## Crystals that contain niobium, with calculated shear modulus and longitudinal speed of sound

This table holds calculated shear modulus and longitudinal speed of sound for 11 crystals that contain niobium. The method was PET-OMat-S, and the program UPET 0.3.1. The column for mean atomic mass is obtained from the formula of each crystal and not from the calculations.

| crystal | structure | shear modulus (GPa) | longitudinal speed of sound (km/s) | mean atomic mass (u) |
|---|---|---|---|---|
| NbMo2 | cubic Laves | 34.4 | 5.29 | 95 |
| TiNbCu | P4/nmm | 35.2 | 5.04 | 68 |
| KNbH3 | cubic perovskite | 38.3 | 5.59 | 27 |
| TaNb2P3 | P2/m | 66.1 | 5.71 | 77 |
| Ta3NbAl8 | P3m1 | 76.8 | 5.69 | 71 |
| NbWMo2 | P2/m | 96.5 | 5.61 | 117 |
| ZrTiNbN3 | I4mm | 111.9 | 7.59 | 46 |
| TaNbV2CN3 | P4mm | 116.9 | 7.04 | 54 |
| TaNb3C4 | C2/m | 161.6 | 7.41 | 63 |
| Nb5MoN6 | P-6m2 | 169.2 | 8.13 | 54 |
| NbN | I4_1md | 203.5 | 8.55 | 53 |

As a tendency, the crystals whose longitudinal speed of sound is higher also show a higher shear modulus. One departure from this concerns TaNb2P3 and NbWMo2. Although the longitudinal speed of sound of TaNb2P3 is higher, at 5.71 km/s against 5.61 km/s, its shear modulus is lower, at 66.1 GPa against 96.5 GPa. The highest longitudinal speed of sound in the table is that of NbN, at 8.55 km/s, and the lowest is that of TiNbCu, at 5.04 km/s.